## Computed Young's modulus, bulk modulus and mean nearest-neighbour distance for crystals that contain phosphorus

Using PET-OMat-S as implemented in UPET 0.3.1, we obtain the Young's modulus, bulk modulus and mean nearest-neighbour distance of 12 crystals that contain phosphorus, shown in the table.

| crystal | structure | Young's modulus (GPa) | bulk modulus (GPa) | mean nearest-neighbour distance (Å) |
|---|---|---|---|---|
| ScAlAsP | Cc | 43.7 | 63.8 | 2.463 |
| AlIn2BP4 | Cm | 101.7 | 75.6 | 2.235 |
| TaWMo2P4 | Amm2 | 332.5 | 208.1 | 2.470 |
| AlTlAsP | Pmn2_1 | 68.5 | 56.6 | 2.498 |
| Ga2InP3 | P3m1 | 100.1 | 68.3 | 2.409 |
| Al6Sb2AsP3 | C2 | 92.8 | 66.4 | 2.462 |
| In5As2P3 | Imm2 | 73.8 | 53.4 | 2.599 |
| Al2SbP | P-4m2 | 88.8 | 62.7 | 2.494 |
| Ga6PN5 | P31m | 227.7 | 142.0 | 2.007 |
| RbBiP2Se6 | P2_1 | 13.8 | 12.5 | 2.405 |
| GaP | rock salt | 71.1 | 93.3 | 2.581 |
| Al5GaSb4P2 | Cm | 80.4 | 55.8 | 2.543 |

Of all crystals listed, TaWMo2P4 shows the highest Young's modulus, at 332.5 GPa, while RbBiP2Se6 shows the lowest, at 13.8 GPa. Crystals with a higher Young's modulus tend to have a higher bulk modulus as well, although the trend is not strict. Compared with GaP, Al6Sb2AsP3 has a higher Young's modulus (92.8 GPa against 71.1 GPa) but a lower bulk modulus (66.4 GPa against 93.3 GPa), contrary to the trend.

Some of these crystals exist only on paper, and calculations of this kind do not tell whether the others can be made.